# Calculated volume per atom, Grüneisen parameter and entropy at 298 K of crystals that contain rhenium

The table lists the volume per atom, Grüneisen parameter and entropy at 298 K of 7 crystals that contain rhenium, calculated with PET-OMAD-S in UPET.

```
crystal           volume per atom (Å³)  Grüneisen parameter at 300 K  entropy at 298 K (J/(K·mol of atoms))
ReTeS (F-43m)                   21.092                          -0.1                                  30.75
Ti4Fe3Re (Im-3m)                13.078                           1.7                                  26.27
Ti2FeRe (P4/mmm)                13.668                           1.7                                  27.73
ReSi (P2_13)                    13.476                           1.8                                  27.50
Os7Re (P-6m2)                   13.945                           1.8                                  31.81
OsRe (Pmma)                     14.199                           1.9                                  34.11
PtRe (Pmma)                     14.615                           2.5                                  36.61
```

- In the table, ReTeS has the smallest Grüneisen parameter, -0.1, and PtRe the largest, 2.5.
- Crystals with a higher entropy at 298 K tend to have a larger Grüneisen parameter as well.
- Compare ReTeS and ReSi: entropy at 298 K 30.75 J/(K·mol of atoms) and 27.50 J/(K·mol of atoms), Grüneisen parameter -0.1 and 1.8. Despite the higher entropy at 298 K, ReTeS has the smaller Grüneisen parameter.